### Density and mean nearest-neighbour distance of crystals of space group R-3m

Calculations with MACE-MPA-0+D3(BJ), performed in MACE, provide the density and mean nearest-neighbour distance of the 14 crystals of space group R-3m gathered in the following table. The column for mean atomic mass is derived from the chemical formula rather than from the calculations.

```
crystal,mean atomic mass (u),density (g/cm³),mean nearest-neighbour distance (Å)
K2CaC2O6,21.66,2.57,1.673
ScAl2CNO,23.49,3.54,1.958
Al4InN5,29.28,5.36,2.065
Sc3GaN4,32.58,5.04,2.194
Sc3Zn2GaO8,33.10,4.70,2.033
NaYO2,35.97,4.33,2.349
Rb2CdSeSO6,44.58,4.35,1.954
BaMnO3,48.05,5.93,2.120
CoAgO2,49.70,7.70,2.100
GaInN2,53.14,8.00,2.192
TiRuBi2O6,66.29,8.61,2.067
NaBiS2,74.02,5.29,2.839
Se,78.97,5.33,2.204
GaGeTe,89.98,5.46,2.515
```

Among these crystals, NaBiS2 has the largest mean nearest-neighbour distance, at 2.839 Å, while K2CaC2O6 has the smallest, at 1.673 Å. A higher mean atomic mass generally goes along with a larger mean nearest-neighbour distance in this set. Not every pair follows this pattern. Although TiRuBi2O6 has a higher mean atomic mass than NaYO2, 66.29 u versus 35.97 u, its mean nearest-neighbour distance of 2.067 Å is smaller than that of NaYO2, which is 2.349 Å.